For 13 crystals of space group R3 that contain silicon, the formation energy and shear modulus were calculated with r2SCAN in the unnamed code, and the results are collected in the following table.

| crystal | formation energy (eV/atom) | shear modulus (GPa) |
|---|---|---|
| Si11Sn | 0.06 | 62.33 |
| Si13Sn | 0.03 | 63.94 |
| Si11Ge | 0.02 | 67.11 |
| Si13Ge | 0.00 | 67.93 |
| Si13C | 0.05 | 76.99 |
| Co4SiGe3 | -0.13 | 95.12 |
| Mg2SiSnO6 | -2.60 | 103.01 |
| Ru4Si3Ge | -0.55 | 106.83 |
| Co3IrSi4 | -0.50 | 108.87 |
| MgZnSi2O6 | -2.67 | 110.05 |
| Zn2SiSnO6 | -2.01 | 110.62 |
| HfZn2SiO6 | -2.57 | 112.37 |
| Mg2SiGeO6 | -2.64 | 119.69 |

The highest shear modulus in the table is found for Mg2SiGeO6 (119.69 GPa), and the lowest shear modulus for Si11Sn (62.33 GPa). As a rule, though not without exceptions, the crystals with the higher shear moduli are those with the lower formation energies. The tendency does not hold for Si13C and Si11Ge. Here Si13C has the higher shear modulus (76.99 GPa, against 67.11 GPa for Si11Ge), but its formation energy, 0.05 eV/atom, is higher than the 0.02 eV/atom found for Si11Ge. When the 5 crystals that contain oxygen are taken separately, their shear moduli average 111.15 GPa. The other crystals average 81.14 GPa. For Co3IrSi4 and MgZnSi2O6 the shear modulus is practically the same, 108.87 GPa against 110.05 GPa. The formation energy, however, is -0.50 eV/atom in the one case and -2.67 eV/atom in the other.